# Computed volume per atom, formation energy and Fermi velocity for a set of crystals that contain molybdenum

This memo collects calculated volume per atom, formation energy and Fermi velocity for 9 crystals that contain molybdenum. The calculations were run with MS2 in VASP.

| crystal | structure | volume per atom (Å³) | formation energy (eV/atom) | mean Fermi velocity (×10⁵ m/s) |
|---|---|---|---|---|
| ZrMoN2 | P4/mmm | 11.012 | -0.9819 | 4.99 |
| MoN | WC type | 10.057 | -0.3209 | 6.44 |
| TiRu2Mo | P4/mmm | 14.372 | -0.2887 | 4.63 |
| MoGe2 | I4/mmm | 14.790 | -0.2576 | 4.01 |
| MoAs | I4_1md | 15.931 | -0.2562 | 3.67 |
| TaMo | P4/nmm | 16.472 | -0.1321 | 7.04 |
| CoMoSi | half-Heusler | 13.888 | -0.0841 | 2.10 |
| TaW2Mo | P4/mmm | 15.948 | -0.0730 | 8.05 |
| NbMo | Cmmm | 16.667 | -0.0667 | 7.64 |

The volume per atom and the formation energy mostly move in the same direction. A crystal with a larger volume per atom usually also has a higher formation energy. Comparing MoGe2 with CoMoSi shows an exception. The volume per atom of MoGe2 is larger (14.790 Å³ against 13.888 Å³), while its formation energy is lower (-0.2576 eV/atom against -0.0841 eV/atom). At the upper end of the formation energy values is NbMo, with -0.0667 eV/atom. At the lower end is ZrMoN2, with -0.9819 eV/atom.